Below you will find 11 crystals of space group P-3m1 that contain magnesium. Their band gap, volume per atom and elastic constant C11 were calculated with PBEsol, and GPAW was the program used. Strictly speaking, the mean atomic mass is not a result of these calculations but a value that follows from the formula.

```
crystal   mean atomic mass (u)  band gap (eV)  volume per atom (Å³)  C11 (GPa)
BaMg2Bi2                120.78          0.593                33.453       66.5
CaMg2Bi2                101.33          0.584                29.489       72.8
Mg3Bi2                   98.17          0.000                27.517       60.8
BaMg2Sb2                 85.89          0.782                31.585       75.4
Ca2MgTe3                 81.21          1.507                29.344       75.1
BaMg2As2                 67.16          0.992                26.535       92.6
Mg3Sb2                   63.29          0.211                25.619       77.6
CaMg2P2                  30.13          1.275                21.165      121.9
Mg3P2                    26.97          1.114                19.205      118.0
Mg2GeO4                  26.46          3.349                11.115      171.8
LiMg2                    18.52          0.000                21.641       51.7
```

As a general pattern, the elastic constant C11 tends to be higher where the band gap is larger. Some crystals may not follow it. Exceptions do occur, such as Ca2MgTe3 compared with BaMg2As2. With 1.507 eV against 0.992 eV, Ca2MgTe3 has the larger band gap, but its elastic constant C11 (75.1 GPa) is lower than that of BaMg2As2 (92.6 GPa). Among these crystals, Mg2GeO4 has the highest elastic constant C11 (171.8 GPa). The lowest value, 51.7 GPa, is found for LiMg2.